Values of density of states near the Fermi level, density and volume per atom for 12 crystals that contain gallium follow. They were calculated with WC in SIESTA. The mean atomic mass column comes from the formula alone.

| crystal | structure | DOS within 0.2 eV of the Fermi level (states/eV per atom) | mean atomic mass (u) | density (g/cm³) | volume per atom (Å³) |
|---|---|---|---|---|---|
| GaBi | zinc blende | 0.104 | 139.4 | 7.13 | 32.435 |
| GaIn2SbAs2 | P3m1 | 0.077 | 95.2 | 5.47 | 28.871 |
| GaIn3 | Cmmm | 0.439 | 103.5 | 7.11 | 24.175 |
| GaSn | NiAs type | 0.420 | 94.2 | 6.50 | 24.085 |
| CaGa2 | Imma | 0.315 | 59.8 | 4.82 | 20.633 |
| GaAuPdSb | P3m1 | 0.341 | 123.7 | 10.32 | 19.905 |
| YGaPt | P-62m | 0.672 | 117.9 | 10.17 | 19.243 |
| Ga3InAs2N2 | Pm | 0.112 | 62.7 | 5.85 | 17.800 |
| GaBAsP | R3m | 0.051 | 46.6 | 4.53 | 17.098 |
| AlGa | Cm | 0.392 | 48.4 | 4.72 | 17.013 |
| Al3Ga | Cmmm | 0.389 | 37.7 | 3.81 | 16.437 |
| Ga3Ni5 | Cmmm | 0.483 | 62.8 | 9.01 | 11.573 |

On the whole, the mean atomic mass is higher where the volume per atom is larger. GaIn2SbAs2 is an exception: its volume per atom is larger than that of GaAuPdSb (28.871 Å³ against 19.905 Å³), yet its mean atomic mass is lower (95.2 u against 123.7 u). The largest volume per atom belongs to GaBi, at 32.435 Å³. The smallest volume per atom belongs to Ga3Ni5, at 11.573 Å³.